**Calculated density, formation energy and volume per atom of crystals that contain calcium**

The table lists the density, formation energy and volume per atom of 11 crystals that contain calcium, calculated with PBEsol in VASP 6.6.1.

| crystal | density (g/cm³) | formation energy (eV/atom) | volume per atom (Å³) |
|---|---|---|---|
| Ca4Li7Al (P2/m) | 1.277 | −0.05 | 25.6 |
| BaCaSi4 (P2/m) | 3.488 | −0.39 | 23.0 |
| CaMn4ZnSe8 (F-43m) | 5.060 | −0.53 | 22.4 |
| CaTaTe3 (P6_3/mmc) | 6.884 | −0.53 | 29.1 |
| Ca2Au2Pb (P4/mbm) | 9.319 | −0.70 | 24.3 |
| CaScTlN2 (R3m) | 6.760 | −0.92 | 15.6 |
| CaFeBrO2 (C2/m) | 4.159 | −1.92 | 16.6 |
| CaLa2Cu2O6 (I4/mmm) | 6.518 | −2.40 | 12.5 |
| CaNb2PbO6 (P4mm) | 6.781 | −2.49 | 13.0 |
| Ca2ScPO6 (I4/m) | 4.032 | −3.01 | 10.4 |
| BaCa2Ti3O9 (Cmmm) | 4.743 | −3.21 | 11.8 |

The formation energy and the volume per atom mostly rise together: crystals with a higher formation energy usually show a larger volume per atom. BaCaSi4 and CaTaTe3 go against this tendency: BaCaSi4 has the higher formation energy of the two (−0.39 eV/atom against −0.53 eV/atom), yet its volume per atom, 23.0 Å³, is smaller than that of CaTaTe3, 29.1 Å³. The 5 crystals that contain oxygen have a mean volume per atom of 12.9 Å³, the others one of 23.3 Å³.

Some of these crystals exist only on paper, and calculations of this kind do not reveal which of them can be made.